## Point defects in crystals that contain tin: maximum shift of a host atom and maximum gap near the Fermi level

The table below lists the maximum shift of a host atom and maximum gap near the Fermi level of 6 point defects in crystals that contain tin. All values were calculated with PBE+D3 in SIESTA.

```
crystal   crystal structure                                     defect  max. shift of a host atom (Å)  max. gap near the Fermi level (eV)
GeSn3O8                Immm           O interstitial, cell of 25 atoms                           0.75                               0.451
Sn3SeS5                P3m1  S vacancy (site 5 of 5), cell of 35 atoms                           0.71                               0.441
GeSnO4                I-4m2        Sn-on-Ge antisite, cell of 30 atoms                           0.17                               0.757
BaSnF4                    –        Sn vacancy, sheet, cell of 23 atoms                           0.49                               2.796
Sn3N4                P6_3/m  N vacancy (site 1 of 2), cell of 27 atoms                           0.50                               0.624
GeSnSe3S               P3m1        Sn-on-Ge antisite, cell of 24 atoms                           0.09                               0.214
```

The largest maximum gap near the Fermi level in the table was found for the Sn vacancy in BaSnF4, at 2.796 eV, while the smallest maximum gap near the Fermi level was that of the Sn-on-Ge antisite in GeSnSe3S, at 0.214 eV. Within this set of crystals, maximum shift of a host atom and maximum gap near the Fermi level showed no clear connection. The 3 crystals that contain germanium had a mean maximum gap near the Fermi level of 0.474 eV, while the mean for the remaining crystals was 1.287 eV.